We calculated the change in volume per atom and substitution energy of 6 palladium-doped crystals with PBEsol in the unnamed plane-wave code, and the table summarizes the results.

| crystal | crystal structure | defect | change in volume (%) | substitution energy (eV) |
|---|---|---|---|---|
| PtMo3 | Pm-3n | Pd-doped, cell of 32 atoms | -0.11 | 0.71 |
| Al4NiRu3 | Im-3m | Pd-doped, cell of 32 atoms | 0.85 | -0.61 |
| ZnTe | zinc blende | Pd-doped, cell of 32 atoms | -0.37 | 1.49 |
| CdSiP2 | I-42d | Pd-doped, cell of 40 atoms | -1.47 | 0.38 |
| AgPt3 | Cu3Au type | Pd-doped, cell of 32 atoms | -0.09 | -0.09 |
| CaCuP | P6_3/mmc | Pd-doped, cell of 24 atoms | 1.10 | -0.56 |

Pd-doped CaCuP has the largest change in volume per atom in the table (1.10 %), and Pd-doped CdSiP2 the smallest (-1.47 %). Crystals with a larger change in volume per atom mostly have a lower substitution energy, though this is a tendency and not a strict rule. Pd-doped PtMo3 and Pd-doped CdSiP2 go against this trend. Pd-doped PtMo3 has the larger change in volume per atom of the two (-0.11 % against -1.47 %), yet its substitution energy (0.71 eV) is higher than that of Pd-doped CdSiP2 (0.38 eV).